This table gives the volume per atom and density of 10 crystals that contain platinum, as obtained from LDA calculations carried out in SIESTA. Unlike the other columns, the mean atomic mass does not come from the calculations but simply from the formula.

| crystal | volume per atom (Å³) | density (g/cm³) | mean atomic mass (u) |
|---|---|---|---|
| Ni2Pd3PtSi3 (Amm2) | 12.703 | 10.4 | 80 |
| NiPtIr2Si4 (Pm) | 13.676 | 11.4 | 94 |
| ZrPtSe4 (P2_1/m) | 22.361 | 7.5 | 100 |
| VNiPt (Imm2) | 12.355 | 13.7 | 102 |
| NbPt3Se7S (P3m1) | 20.118 | 8.7 | 105 |
| LiIn2Pt (Heusler) | 16.973 | 10.6 | 108 |
| PtIrSi2 (P2_1/m) | 14.349 | 12.8 | 111 |
| TaPt3Se7S (P3m1) | 20.182 | 9.3 | 113 |
| Pt3WSe7S (P3m1) | 19.836 | 9.4 | 113 |
| YPt3B (Pm-3m) | 15.441 | 14.7 | 137 |

Looking down the table, one sees that the density mostly runs opposite to the volume per atom: crystals with a larger volume per atom usually have a lower density. YPt3B is an exception to this trend: its volume per atom is larger than that of Ni2Pd3PtSi3 (15.441 Å³ against 12.703 Å³), yet its density is higher (14.7 g/cm³ against 10.4 g/cm³). The mean atomic mass is 137 u for YPt3B and 80 u for Ni2Pd3PtSi3. Since density is mean atomic mass over volume per atom, this heavier average makes YPt3B the denser crystal even though its atoms take up more room. If the table is split into the 4 crystals that contain selenium and the others, the mean volume per atom is 20.624 Å³ for the first group and 14.249 Å³ for the second.